**Calculated electron affinity and band gap for films with (10-10) faces**

For each of 8 films with (10-10) faces, the electron affinity and band gap were calculated with LDA in GPAW and entered in the table below. The crystal structures had been relaxed beforehand with PBE.

```
crystal      crystal structure              film  electron affinity (eV)  band gap (eV)
ZnS(10-10)              P6_3mc             7.8 Å                    4.58            0.7
ZnO(10-10)            wurtzite            11.4 Å                    5.38            0.9
Si(10-10)                  R-3   8.9 Å, H-capped                    4.06            0.7
SiC(10-10)            wurtzite  21.4 Å, H-capped                    2.50            2.4
BN(10-10)             wurtzite             4.4 Å                    1.59            4.5
GaP(10-10)            wurtzite            10.1 Å                    4.00            1.4
CdSe(10-10)           wurtzite            11.4 Å                    4.96            1.0
CdTe(10-10)           wurtzite             8.1 Å                    4.35            1.2
```

The electron affinity ranges from 1.59 eV for BN(10-10) to 5.38 eV for ZnO(10-10). Sorting the table by electron affinity shows the band gap decreasing for the most part. An exception is CdSe(10-10): its electron affinity is larger than that of Si(10-10) (4.96 eV against 4.06 eV), yet its band gap is larger (1.0 eV against 0.7 eV).